A computational survey of mean nearest-neighbour distance, minimum optical phonon frequency and maximum zone-centre phonon frequency without LO shift in crystals that contain sulfur

For 9 crystals that contain sulfur, the mean nearest-neighbour distance, minimum optical phonon frequency and maximum zone-centre phonon frequency without LO shift were determined by calculation. The method was PBE+D3(BJ) and the code was SIESTA. Values of the mean atomic mass are derived from the formula rather than from the calculations.

```
crystal    structure  mean nearest-neighbour distance (Å)  min. optical phonon at Γ (cm⁻¹)  max. phonon at Γ, no LO shift (cm⁻¹)  mean atomic mass (u)
Cd2SeS          P3m1                               2.5770                            19.69                                303.33                 83.96
Cd4SeS3         P3m1                               2.5381                            24.23                                306.19                 78.10
CdZnS2         P-4m2                               2.4091                            49.64                                308.36                 60.48
Zn3HgS4        P-4m2                               2.3781                            35.06                                324.53                 65.62
ZnS         wurtzite                               2.3441                            78.22                                338.89                 48.72
Zn2SeS          P3m1                               2.3782                            47.82                                354.50                 60.45
CaZn6CdS8      P-42m                               2.3925                            48.56                                354.93                 50.08
Zn4SeS3         P3m1                               2.3357                            44.65                                360.81                 54.58
Li2Bi2SO3       Imm2                               2.2759                           -87.44                                436.24                 63.99
```

The maximum zone-centre phonon frequency without LO shift is highest for Li2Bi2SO3, at 436.24 cm⁻¹, and lowest for Cd2SeS, at 303.33 cm⁻¹. In broad terms, the mean nearest-neighbour distance tends to be smaller where the maximum zone-centre phonon frequency without LO shift is higher. CaZn6CdS8 and Zn3HgS4 run counter to this tendency. The maximum zone-centre phonon frequency without LO shift of CaZn6CdS8 (354.93 cm⁻¹) exceeds that of Zn3HgS4 (324.53 cm⁻¹), whereas the mean nearest-neighbour distance of CaZn6CdS8 (2.3925 Å) is larger than that of Zn3HgS4 (2.3781 Å). The mean maximum zone-centre phonon frequency without LO shift is 318.20 cm⁻¹ for the 4 crystals that contain cadmium and 362.99 cm⁻¹ for all others. The phonon frequencies are tabulated with imaginary values shown as negative numbers. Any such value indicates instability of the structure in its present form.